Crystals that contain tin: calculated shear modulus and maximum zone-centre phonon frequency without LO shift

The table below lists the shear modulus and maximum zone-centre phonon frequency without LO shift of 16 crystals that contain tin, calculated with SevenNet-l3i5 in SevenNet 0.13.0.

| crystal | shear modulus (GPa) | max. phonon at Γ, no LO shift (cm⁻¹) |
|---|---|---|
| GeSnTeSe (R3m) | 14.6 | 162.97 |
| CuAgSn2 (Pmma) | 10.9 | 195.77 |
| NbSi5SnC5 (Pm) | 53.2 | 879.33 |
| Ni4SiSn (P-6m2) | 18.6 | 301.46 |
| CoRu5Sn6 (C2/m) | 33.7 | 234.10 |
| Ba3HfSn2O9 (Cmmm) | 92.7 | 723.75 |
| Ti2SnPbO6 (R-3) | 30.8 | 615.62 |
| NiCu2AuSn4 (P3m1) | 19.8 | 202.30 |
| Cu3Pt3SnSb (Pmm2) | 13.9 | 180.29 |
| SrZrSnPbO6 (Pm) | 60.6 | 711.55 |
| Cu4AgAu3Sn4 (Amm2) | 17.0 | 178.52 |
| Si5GeSn2 (Pm) | 31.1 | 421.07 |
| Cu5AuSn6 (P-3m1) | 18.4 | 195.86 |
| Cr3Fe3Sn2 (Amm2) | 43.9 | 280.40 |
| CdCu2SnTe4 (Ama2) | 14.1 | 168.73 |
| SiGe3Sn2 (Cm) | 22.0 | 339.91 |

The shear modulus ranges from 10.9 GPa for CuAgSn2 to 92.7 GPa for Ba3HfSn2O9. Crystals with a higher shear modulus generally have a higher maximum zone-centre phonon frequency without LO shift as well, although the trend is not without exceptions.

For GeSnTeSe and CuAgSn2 the pattern is reversed: GeSnTeSe has the higher shear modulus (14.6 GPa vs 10.9 GPa) but the lower maximum zone-centre phonon frequency without LO shift (162.97 cm⁻¹ vs 195.77 cm⁻¹). Another such case is CoRu5Sn6. Its shear modulus is higher than that of SiGe3Sn2 (33.7 GPa and 22.0 GPa respectively), yet its maximum zone-centre phonon frequency without LO shift is lower (234.10 cm⁻¹ as opposed to 339.91 cm⁻¹).